Below are 15 crystals of space group Pmc2_1 with their bulk modulus and Young's modulus, as calculated using MACE with MACE-MPA-0.

| crystal | bulk modulus (GPa) | Young's modulus (GPa) |
|---|---|---|
| TiSiO4 | 13 | 39.93 |
| HfWO5 | 35 | 52.05 |
| TaInSeS | 47 | 54.37 |
| La2Te2BrCl | 56 | 67.49 |
| Ce2InCoAg | 66 | 58.45 |
| MgZnO2 | 125 | 116.53 |
| MgZnSnO4 | 135 | 127.01 |
| ScTaGa2Pd2 | 136 | 119.00 |
| ScTaGa2Ni2 | 137 | 126.11 |
| NiIrGe2 | 148 | 163.75 |
| ScNbSi2 | 153 | 220.92 |
| ZrWSi2 | 155 | 151.80 |
| PdPtSi2 | 166 | 167.16 |
| ScTaGa2Pt2 | 167 | 153.47 |
| CoPtSi2 | 187 | 221.18 |

At the top of the bulk modulus range sits CoPtSi2 with 187 GPa. At the bottom is TiSiO4 with 13 GPa. By and large, bulk modulus increases along with Young's modulus across these crystals. Compare ScNbSi2 with ScTaGa2Pt2. The Young's modulus of ScNbSi2 is higher (220.92 GPa against 153.47 GPa), yet its bulk modulus (153 GPa) is lower than that of ScTaGa2Pt2 (167 GPa). Another departure from the trend involves NiIrGe2 and ZrWSi2. Although the Young's modulus of NiIrGe2 is higher (163.75 GPa versus 151.80 GPa), its bulk modulus of 148 GPa is lower than the value of 155 GPa for ZrWSi2. Mean bulk modulus: 173 GPa for the 3 crystals that contain platinum, 100 GPa for all others. The series ScTaGa2Ni2 137 GPa, ScTaGa2Pd2 136 GPa, ScTaGa2Pt2 167 GPa replaces one element by the next one down its group. Bulk modulus goes up at some steps and down at others.

As a caveat, a calculation of this type cannot confirm that all of these crystals can be made. Some are known only on paper.